## Reading a table of crystals of space group R-3: mean nearest-neighbour distance, formation energy and band gap

Consider the following 14 crystals of space group R-3. Their mean nearest-neighbour distance, formation energy and band gap were calculated using the unnamed plane-wave code at the r2SCAN level, and the results are given in the table. The mean atomic mass column is obtained from the formula alone, not from the computed results.

| crystal | mean nearest-neighbour distance (Å) | formation energy (eV/atom) | band gap (eV) | mean atomic mass (u) |
|---|---|---|---|---|
| Y3Pd4 | 2.85 | −0.9547 | 0.0 | 98.9 |
| Pt2Bi3Sb | 2.76 | −0.3146 | 0.0 | 189.8 |
| NiAu5Sn6 | 2.71 | −0.1349 | 0.0 | 146.3 |
| MgHfSe3 | 2.65 | −1.4614 | 1.6 | 87.9 |
| Hf3Ni4 | 2.53 | −0.4695 | 0.0 | 110.0 |
| La2MgTiO6 | 2.05 | −3.5634 | 3.7 | 44.6 |
| La2MgGeO6 | 2.02 | −3.1185 | 4.9 | 47.1 |
| NaTaO3 | 2.00 | −2.8690 | 5.2 | 50.4 |
| LiTa2CuO6 | 1.99 | −2.5816 | 1.1 | 52.8 |
| MgZrF6 | 1.98 | −3.9709 | 7.6 | 28.7 |
| MgHfF6 | 1.98 | −3.9954 | 8.4 | 39.6 |
| Y2ZnNiO6 | 1.96 | −2.5349 | 1.6 | 39.8 |
| MgTiF6 | 1.88 | −3.7651 | 5.2 | 23.3 |
| ZrMoH2O6 | 1.56 | −1.9119 | 1.8 | 28.5 |

The band gap and the formation energy broadly move in opposite directions: the crystals with a larger band gap are, for the most part, those with a lower formation energy. Compare NaTaO3 with La2MgTiO6: NaTaO3 has the larger band gap, 5.2 eV as against 3.7 eV, and yet its formation energy (−2.8690 eV/atom) is higher than that of La2MgTiO6 (−3.5634 eV/atom). The 3 crystals that contain fluorine have a mean band gap of 7.1 eV, while the others average 1.8 eV.